All values in the following table come from PBE calculations in Quantum ESPRESSO 7.5 and give the net spin moment per atom and density of states near the Fermi level of 10 films that contain copper.

\begin{tabular}{lrrrr}
\hline
crystal & crystal structure & film & net moment per atom (μB) & DOS within 0.2 eV of the Fermi level (states/eV per atom) \\
\hline
Cu3SO2(101) & – & 8 Å, S at the surface & 0.0 & 0.447 \\
MnCuSe2(11-20) & R-3m & 5.6 Å & 1.0 & 0.448 \\
CoCu(10-10) & NiAs type & 8.6 Å & 0.9 & 0.996 \\
Ti5Co2Cu3(100) & – & 8 Å, Co at the surface & 0.1 & 1.084 \\
Fe3Cu2(001) & – & 9 Å, Cu at the surface & 1.6 & 0.918 \\
ZrTiCu2(110) & P4/mmm & 8.9 Å & 0.1 & 1.171 \\
CoNiCuSn(010) & P2\_1/m & 4.3 Å & 0.5 & 1.012 \\
Co2Cu(110) & I4/mmm & 3.6 Å & 1.2 & 1.352 \\
Ti3CuSi2(100) & – & 10 Å, Cu at the surface & 0.1 & 0.789 \\
NiCu(110) & C2/m & 7.2 Å & 0.2 & 1.261 \\
\hline
\end{tabular}

Co2Cu(110) shows the highest density of states near the Fermi level in this set, 1.352 states/eV per atom, and Cu3SO2(101) the lowest, 0.447 states/eV per atom. In this table the density of states near the Fermi level and the net spin moment per atom show no clear relation to each other. Cu3SO2(101) and MnCuSe2(11-20) have nearly the same density of states near the Fermi level, 0.447 states/eV per atom and 0.448 states/eV per atom, yet their net spin moment per atom differs clearly, at 0.0 μB and 1.0 μB. Taken as a group, the 4 crystals that contain cobalt have a mean density of states near the Fermi level of 1.111 states/eV per atom, the others one of 0.839 states/eV per atom.